Computed maximum shift of a host atom, outward shift of the neighbours and defect formation energy of point defects in crystals that contain oxygen

Below are the maximum shift of a host atom, outward shift of the neighbours and defect formation energy of 13 point defects in crystals that contain oxygen, all calculated with PET-OMat-S using UPET.

\begin{tabular}{lrrrrr}
\hline
crystal & crystal structure & defect & max. shift of a host atom (Å) & mean outward shift of neighbours (Å) & defect formation energy (eV) \\
\hline
La2O3 & Ia-3 & La vacancy (site 2 of 2), cell of 39 atoms & 0.424 & 0.414 & 12.493 \\
Zr3HfO8 & Pmm2 & Hf-on-Zr antisite (site 2 of 2), cell of 24 atoms & 0.016 & -0.015 & -0.264 \\
In2CdO4 & spinel & In-on-Cd antisite, cell of 28 atoms & 0.083 & -0.081 & -0.323 \\
GeSnO4 & Cmmm & Ge-on-Sn antisite, cell of 24 atoms & 0.133 & -0.102 & 0.201 \\
Si2CO6 & C2 & Si-on-C antisite, cell of 36 atoms & 0.221 & 0.213 & -5.221 \\
BaTiO3 & Cmm2 & Ba vacancy, +2.4\% biaxial strain in the (110) plane, cell of 29 atoms & 0.097 & 0.047 & 8.134 \\
ZnCdO2 & R3m & Cd vacancy, cell of 27 atoms & 0.270 & 0.089 & 4.574 \\
La2LuY3O9 & Cm & Y vacancy (site 2 of 3), cell of 29 atoms & 0.521 & 0.252 & 12.201 \\
ZrHfO4 & I4\_1/a & Hf vacancy, cell of 23 atoms & 0.234 & 0.189 & 16.269 \\
BaSrZrHfO6 & P4/mmm & Hf-on-Zr antisite, cell of 40 atoms & 0.019 & -0.013 & -0.477 \\
MgO & P6\_3/mmc & Mg vacancy, cell of 31 atoms & 0.152 & 0.113 & 8.071 \\
HfTiO4 & Pmc2\_1 & Hf vacancy, cell of 23 atoms & 2.793 & -0.292 & 15.062 \\
Li6BrClO2 & P4/mmm & Br-on-Cl antisite, cell of 40 atoms & 0.029 & 0.028 & 0.704 \\
\hline
\end{tabular}

The maximum shift of a host atom and the defect formation energy tend to move together in this set: crystals with a larger maximum shift of a host atom usually have a higher defect formation energy. The Si-on-C antisite in Si2CO6 does not follow this: its maximum shift of a host atom is larger than that of the Br-on-Cl antisite in Li6BrClO2 (0.221 Å against 0.029 Å), yet its defect formation energy is lower (−5.221 eV against 0.704 eV). At the top of the maximum shift of a host atom range is the Hf vacancy in HfTiO4 with 2.793 Å, and at the bottom is the Hf-on-Zr antisite in Zr3HfO8 with 0.016 Å. The defects carry no charge, and each energy is for exchange of atoms with the pure elements.